The table lists the distance to the site's neighbours and change in volume per atom of 20 point defects in crystals that contain lanthanum, which we calculate with PBEsol in VASP.

| crystal | crystal structure | defect | mean distance to neighbours (Å) | change in volume (%) |
|---|---|---|---|---|
| La2SiO5 | P2_1/c | Sb-doped, cell of 32 atoms | 1.97 | 3.009 |
| LaCrO3 | R-3c | Sn-doped, cell of 40 atoms | 2.05 | 2.976 |
| LaYAl2O6 | R32 | Hf-doped, cell of 40 atoms | 2.14 | -0.478 |
| LaLuO3 | P3m1 | 16.7% Hf | 2.15 | -1.108 |
| LaFe4P12 | Im-3 | 25% Ni | 2.28 | 0.499 |
| LaNiSi | I4_1md | Co-doped, −1.5% biaxial strain in the (001) plane, cell of 30 atoms | 2.32 | -0.226 |
| LaTaN2O | Fmmm | Si-doped, cell of 30 atoms | 2.36 | 4.278 |
| LaRu4P12 | Im-3 | Ir-doped, cell of 34 atoms | 2.37 | 0.205 |
| LaFeNi4 | P-6m2 | 4.17% Co | 2.42 | -0.035 |
| LaAlSi | I4_1md | Zn-doped, cell of 30 atoms | 2.44 | 0.702 |
| La5LuO9 | Cm | 11.1% N | 2.46 | 0.523 |
| La3CuGeSe7 | P6_3 | Sb-doped, cell of 24 atoms | 2.50 | 2.240 |
| Cs2NaLaCl6 | Fm-3m | Sr-doped, cell of 40 atoms | 2.77 | 2.995 |
| LaRh2B2C | I4/mmm | Ba-doped, cell of 30 atoms | 2.83 | 1.065 |
| LaSO | Cmce | 8.33% Cl | 2.86 | 0.753 |
| LaMg2Ni | Cmcm | 16.7% Pd | 2.86 | 1.111 |
| Ba2LaCu3O6 | P4/mmm | Rb-doped, cell of 24 atoms | 2.88 | -0.447 |
| LaAs | rock salt | Sr-doped, cell of 54 atoms | 3.12 | 0.267 |
| SrLa2Se2S2 | Cc | 25% P | 3.14 | 0.459 |
| La3Al11 | Immm | 16.7% Hf | 3.34 | -2.860 |

For these crystals, knowing the distance to the site's neighbours tells us little about the change in volume per atom. The distance to the site's neighbours spans from 1.97 Å for Sb-doped La2SiO5 to 3.34 Å for La3Al11 with 16.7% Hf.